Calculated formation energy, phonon-limited hole mobility at 300 K and volume per atom for crystals that contain aluminium

Calculations with r2SCAN in VASP 6.6.1 gave the formation energy, phonon-limited hole mobility at 300 K and volume per atom of 12 crystals that contain aluminium shown in the table. The mobility also draws on other calculations: HSE06 bands from VASP, and GGA electron–phonon couplings from Quantum ESPRESSO. Unlike the other columns, mean atomic mass does not come from the calculations but from the formula.

| crystal | formation energy (eV/atom) | hole mobility at 300 K (cm²/(V s)) | volume per atom (Å³) | mean atomic mass (u) |
|---|---|---|---|---|
| Sc2AlInN4 (P3m1) | -1.330 | 21 | 13.70 | 36.0 |
| Al4PN3 (Pm) | -1.198 | 93 | 12.45 | 22.6 |
| GaAlN2 (Pmn2_1) | -1.180 | 62 | 10.91 | 31.2 |
| Al4P3N (Amm2) | -0.742 | 93 | 17.54 | 26.9 |
| AlP (P4_2/mnm) | -0.676 | 127 | 21.42 | 29.0 |
| GaAlP2 (Pmn2_1) | -0.631 | 160 | 20.38 | 39.7 |
| AlGa2AsP2 (I-4m2) | -0.567 | 295 | 21.13 | 50.5 |
| Ga3AlAs4 (P-43m) | -0.499 | 322 | 22.77 | 67.0 |
| CaAl2C2 (P-3m1) | -0.410 | 78 | 12.98 | 23.6 |
| Al2BP3 (P3m1) | -0.403 | 189 | 17.55 | 26.3 |
| Al2BAsP2 (I-4m2) | -0.351 | 416 | 18.08 | 33.6 |
| AlGaBP3 (P3m1) | -0.343 | 255 | 17.47 | 33.4 |

Phonon-limited hole mobility at 300 K ranges from 21 cm²/(V s) for Sc2AlInN4 to 416 cm²/(V s) for Al2BAsP2. In most cases, the higher the formation energy, the higher the phonon-limited hole mobility at 300 K. CaAl2C2 and AlP do not follow this tendency. The formation energy of CaAl2C2 is higher (-0.410 eV/atom vs. -0.676 eV/atom), yet its phonon-limited hole mobility at 300 K is lower than that of AlP (78 cm²/(V s) vs. 127 cm²/(V s)). Mean phonon-limited hole mobility at 300 K: 344 cm²/(V s) for the 3 crystals that contain arsenic, 120 cm²/(V s) for the rest.